# Films with (11-20) faces that contain carbon: surface energy, work function and mean nearest-neighbour distance

For this part of the report we calculated the surface energy, work function and mean nearest-neighbour distance of 10 films with (11-20) faces that contain carbon using PBE in the unnamed plane-wave code, and the results are collected in the table.

```
crystal,crystal structure,film,surface energy (J/m²),work function (eV),mean nearest-neighbour distance (Å)
HfTaNb2C3(11-20),R3m,6.3 Å,3.00,3.6,2.1184
WSiC2(11-20),P6_3mc,7.8 Å,1.90,4.6,1.9020
Si2GeC(11-20),P3m1,5.2 Å,0.56,4.9,1.9982
Ti3WC4(11-20),R-3m,7.7 Å,3.26,4.0,2.0753
HfNbW2C3(11-20),R3m,4.7 Å,2.85,3.9,2.0813
TiTaAlC(11-20),P6_3mc,6.1 Å,2.67,3.5,2.2324
ScNbC2(11-20),R-3m,8.0 Å,2.95,3.8,2.1694
HfTaC2(11-20),R-3m,4.8 Å,3.58,3.9,2.1917
TiWCN(11-20),P3m1,8.7 Å,3.00,4.2,2.0875
Ti2AlC(11-20),P6_3/mmc,4.6 Å,2.42,3.7,2.2180
```

Crystals with a larger mean nearest-neighbour distance mostly have a smaller work function. This does not hold for HfTaC2(11-20) and HfTaNb2C3(11-20), though: the mean nearest-neighbour distance of HfTaC2(11-20) is larger (2.1917 Å compared with 2.1184 Å), yet its work function is larger than that of HfTaNb2C3(11-20) (3.9 eV compared with 3.6 eV). Of all the crystals in the table, Si2GeC(11-20) has the largest work function (4.9 eV) and TiTaAlC(11-20) the smallest (3.5 eV).